Crystals of space group I-42m that contain sulfur: calculated minimum direct gap, lattice parameter a and density

For 10 crystals of space group I-42m that contain sulfur we collect here the minimum direct gap, lattice parameter a and density, obtained from calculations with HSE06 in VASP. Unlike the other columns, the mean atomic mass is not calculated but read off from the formula.

```json
[
  {"crystal": "CdAu2SnS4", "mean atomic mass (u)": 94.2, "minimum direct gap (eV)": 0.310, "a (Å)": 5.78, "density (g/cm³)": 6.465},
  {"crystal": "CdCu2SnS4", "mean atomic mass (u)": 60.8, "minimum direct gap (eV)": 1.234, "a (Å)": 5.62, "density (g/cm³)": 4.681},
  {"crystal": "ZnAg2SnS4", "mean atomic mass (u)": 66.0, "minimum direct gap (eV)": 1.442, "a (Å)": 5.51, "density (g/cm³)": 4.728},
  {"crystal": "GaInCu2S4", "mean atomic mass (u)": 55.0, "minimum direct gap (eV)": 1.470, "a (Å)": 5.45, "density (g/cm³)": 4.499},
  {"crystal": "NbCu3S4", "mean atomic mass (u)": 51.5, "minimum direct gap (eV)": 1.476, "a (Å)": 5.36, "density (g/cm³)": 4.475},
  {"crystal": "TiCu2HgS4", "mean atomic mass (u)": 63.0, "minimum direct gap (eV)": 1.487, "a (Å)": 5.52, "density (g/cm³)": 5.125},
  {"crystal": "GaInAg2S4", "mean atomic mass (u)": 66.1, "minimum direct gap (eV)": 1.578, "a (Å)": 5.51, "density (g/cm³)": 4.740},
  {"crystal": "Cu2HgSiS4", "mean atomic mass (u)": 60.5, "minimum direct gap (eV)": 1.669, "a (Å)": 5.47, "density (g/cm³)": 5.150},
  {"crystal": "Al4CSN2", "mean atomic mass (u)": 22.5, "minimum direct gap (eV)": 1.924, "a (Å)": 4.68, "density (g/cm³)": 2.977},
  {"crystal": "NaAlHg2S4", "mean atomic mass (u)": 72.4, "minimum direct gap (eV)": 2.080, "a (Å)": 6.08, "density (g/cm³)": 4.941}
]
```

There is a general tendency for the lattice parameter a to be larger where the mean atomic mass is higher. One exception is GaInAg2S4: its mean atomic mass of 66.1 u is higher than that of CdCu2SnS4 (60.8 u), but its lattice parameter a, 5.51 Å, is smaller than the 5.62 Å of CdCu2SnS4. Of the crystals in the table, NaAlHg2S4 has the largest lattice parameter a, at 6.08 Å, and Al4CSN2 the smallest, at 4.68 Å.

Whether every crystal listed here can be made is not something these calculations can answer, and some are known only on paper.